Formation energy and mean nearest-neighbour distance: calculated values for crystals that contain titanium

The table lists the formation energy and mean nearest-neighbour distance of 17 crystals that contain titanium, calculated with r2SCAN in VASP 6.6.1. The mean atomic mass is obtained from the formula alone and is not an outcome of the calculations.

```
crystal,structure,formation energy (eV/atom),mean nearest-neighbour distance (Å),mean atomic mass (u)
Zr2TiNbN2,Amm2,-1.32,2.152,58.5
TiAuPd,Cmmm,-0.61,2.731,117.1
LaLuTi2O6,I-42m,-3.43,2.076,50.6
CdTiO3,Pnma,-2.55,2.028,41.7
TiSi2SnO8,C2,-2.68,1.662,29.2
SrTi2PbO6,I-42m,-3.03,2.105,48.7
TiTaAl2,P4/mmm,-0.37,2.822,70.7
TiVW2C2,Pm,-0.45,2.078,81.8
NaScHfTiO6,F-43m,-3.04,2.095,39.0
HfTiV2Si4,Pm,-0.56,2.461,55.1
TiTaSi2,Pmc2_1,-0.63,2.481,71.2
MgTiS3,Cm,-1.46,2.385,33.7
Hf3TiO8,C222,-3.75,2.004,59.3
Ba2TiPbO6,P4mm,-2.67,2.155,62.6
Ti5Se3S,Cm,-1.24,2.536,56.5
Zr3Ti5Si8,Pm,-0.84,2.520,46.1
CaTiO3,Imma,-3.48,2.030,27.2
```

Sorted by formation energy, the crystals fall roughly into the same order by mean nearest-neighbour distance. A higher formation energy usually comes with a larger mean nearest-neighbour distance. Compare TiVW2C2 (formation energy -0.45 eV/atom, mean nearest-neighbour distance 2.078 Å) with MgTiS3 (formation energy -1.46 eV/atom, mean nearest-neighbour distance 2.385 Å). The formation energy is higher for TiVW2C2, but the mean nearest-neighbour distance is smaller, contrary to the tendency.